### Volume per atom and band gap for a set of crystals of space group Pmmn that contain germanium

This table gives calculated values of the volume per atom and band gap for 14 crystals of space group Pmmn that contain germanium. The calculations used r2SCAN as implemented in VASP. Mean atomic masses are given for reference. They follow from the chemical formulas and are not results of the calculations.

```
crystal    volume per atom (Å³)  mean atomic mass (u)  band gap (eV)
TiSiGe2O8                  9.23                 29.10          2.179
SiGe2SnO8                  9.63                 35.00          2.570
ZrGeO4                    10.68                 37.98          1.708
TiVSiGe                   14.37                 49.88          0.000
Ni4SiGe                   11.09                 55.91          0.000
Hf2GeSnO8                 11.59                 56.36          2.812
Cu3Ge                     12.38                 65.82          0.000
K3AuGe4                   30.32                 75.60          0.970
TiTaSiGe                  15.69                 82.38          0.000
Pd4SiGe                   14.57                 87.73          0.000
Rb3AuGe4                  33.20                 92.99          1.067
Cs3CuGe4                  35.58                 94.10          1.141
Cs3AgGe4                  37.03                 99.64          1.149
Cs3AuGe4                  36.74                110.78          1.092
```

No consistent pattern links the band gap to the volume per atom in these data. Going down a group of the periodic table does not change the band gap in a single direction here: Cs3CuGe4 1.141 eV, Cs3AgGe4 1.149 eV, Cs3AuGe4 1.092 eV.